For each of 13 crystals of space group I-4m2 the table gives static permittivity, minimum direct gap and minimum optical phonon frequency from PBE calculations run in VASP.

| crystal | static relative permittivity | minimum direct gap (eV) | min. optical phonon at Γ (cm⁻¹) |
|---|---|---|---|
| HfTiSi2O8 | 18.66 | 2.6 | 141 |
| Al3Ga2P5 | 11.38 | 1.7 | 87 |
| ZrSiO4 | 35.92 | 3.5 | 104 |
| HfSiO4 | 27.91 | 4.1 | 116 |
| TaAlO4 | 16.89 | 2.5 | 168 |
| LuNbSi2O8 | 14.96 | 2.8 | 127 |
| TiSnO4 | 95.90 | 2.6 | 73 |
| CsGaF4 | 6.16 | 5.5 | -29 |
| YNbSi2O8 | 15.29 | 2.7 | 121 |
| ZrHfO4 | 14.95 | 4.3 | 127 |
| LaTi2TaO8 | 24.84 | 2.6 | 99 |
| LuYV2O8 | 12.73 | 2.8 | 101 |
| ZrHfSi2O8 | 12.96 | 5.0 | 141 |

A plot of static permittivity against minimum optical phonon frequency for these crystals would show scatter rather than a trend. Of all entries, TaAlO4 reaches the highest minimum optical phonon frequency, 168 cm⁻¹, while CsGaF4 has the lowest minimum optical phonon frequency, -29 cm⁻¹. Read negative phonon frequencies in the table as imaginary ones. One of them is enough to show that this form of the structure is not stable. Calculations of this kind do not show whether all of these crystals can be made. Some exist only on paper.